For 11 crystals that contain gallium, the minimum direct gaps are given in the following table. The values were obtained from calculations with optB86b-vdW in VASP. The structures were not relaxed in these calculations. They had already been relaxed with r2SCAN. The column of mean atomic mass was not produced by the calculations. It is simply worked out from the formula.

```
crystal      structure  mean atomic mass (u)  minimum direct gap (eV)
Al2GaIn5Te8         C2                 107.4                    0.778
Al5GaSb6          P3m1                  77.9                    0.638
Mg2GaAgSe4      Pmn2_1                  67.8                    1.493
Ga2TeS2         I4_1md                  66.2                    2.183
Ga3AsP2           P3m1                  57.7                    1.152
GaIn2Cu3O6        C2/m                  48.8                    0.598
CaGaGeH           P3m1                  45.9                    0.904
AlGa3P4            R3m                  45.0                    1.723
ZnAlGaS4           I-4                  41.5                    2.890
Ga2O3             C2/m                  37.5                    2.399
NaMgGaO3          C2/c                  27.5                    2.480
```

- The minimum direct gap ranges from 0.598 eV for GaIn2Cu3O6 to 2.890 eV for ZnAlGaS4.
- In general, the mean atomic mass tends to be lower where the minimum direct gap is larger. This is a tendency, not a strict rule.
- Not all crystals follow the trend, as Mg2GaAgSe4 and GaIn2Cu3O6 show. The minimum direct gap is larger for Mg2GaAgSe4 (1.493 eV versus 0.598 eV), but the mean atomic mass of Mg2GaAgSe4, 67.8 u, is higher than that of GaIn2Cu3O6, 48.8 u.